**Formation energy, mean nearest-neighbour distance, degree of spin polarisation near the Fermi level and maximum atomic spin moment in crystals of space group Pmmm**

The formation energy, mean nearest-neighbour distance, degree of spin polarisation near the Fermi level and maximum atomic spin moment of 9 crystals of space group Pmmm were calculated with PBE in VASP and are tabulated below.

| crystal | formation energy (eV/atom) | mean nearest-neighbour distance (Å) | degree of spin polarisation (%) | max. spin moment of an atom (μB) |
|---|---|---|---|---|
| AlCo2Ni | -0.17 | 2.489 | 71 | 1.12 |
| CoCuAgPt | 0.16 | 2.641 | 69 | 1.93 |
| Fe2Co3Pd3 | 0.00 | 2.579 | 66 | 3.06 |
| MnFePd2 | -0.09 | 2.694 | 65 | 3.79 |
| Fe2Co3Pt3 | -0.14 | 2.594 | 56 | 3.02 |
| MnFeCo5Pt | -0.01 | 2.489 | 43 | 3.06 |
| Al2Ni3Pt3 | -0.62 | 2.584 | 33 | 0.39 |
| HfVGa4 | -0.13 | 2.624 | 16 | 0.85 |
| Ni2AuIr | 0.10 | 2.577 | 1 | 0.32 |

The mean nearest-neighbour distance of Fe2Co3Pd3 (2.579 Å) is close to that of Al2Ni3Pt3 (2.584 Å), while the maximum atomic spin moment is 3.06 μB and 0.39 μB respectively. Mean nearest-neighbour distance and maximum atomic spin moment are not clearly related in these crystals.